## Lattice parameter a and density of crystals of space group Pmc2_1 that contain oxygen

This table lists the lattice parameter a and density of 9 crystals of space group Pmc2_1 that contain oxygen, calculated with PET-OMAD-S in UPET. Unlike the other columns, the mean atomic mass is obtained from the formula alone.

\begin{tabular}{lrrr}
\hline
crystal & a (Å) & mean atomic mass (u) & density (g/cm³) \\
\hline
ZrTiO4 & 3.871 & 33.85 & 3.049 \\
HfTiO4 & 3.861 & 48.39 & 4.398 \\
TaNbO5 & 3.588 & 50.55 & 4.803 \\
HfWO5 & 3.552 & 63.19 & 6.220 \\
NbWO5 & 3.534 & 50.96 & 5.135 \\
WSnO5 & 3.446 & 54.65 & 5.735 \\
MoSnO5 & 3.402 & 42.09 & 4.384 \\
ZnCdO2 & 3.370 & 52.45 & 6.304 \\
Zn2AgBiO4 & 3.064 & 63.95 & 7.900 \\
\hline
\end{tabular}

As a tendency, the lattice parameter a is smaller for crystals whose density is higher. The tendency does not hold for HfWO5 and MoSnO5. Although the density of HfWO5 is higher (6.220 g/cm³ compared with 4.384 g/cm³), its lattice parameter a, 3.552 Å, is larger than that of MoSnO5, 3.402 Å. Values of the lattice parameter a lie between 3.064 Å, for Zn2AgBiO4, and 3.871 Å, for ZrTiO4.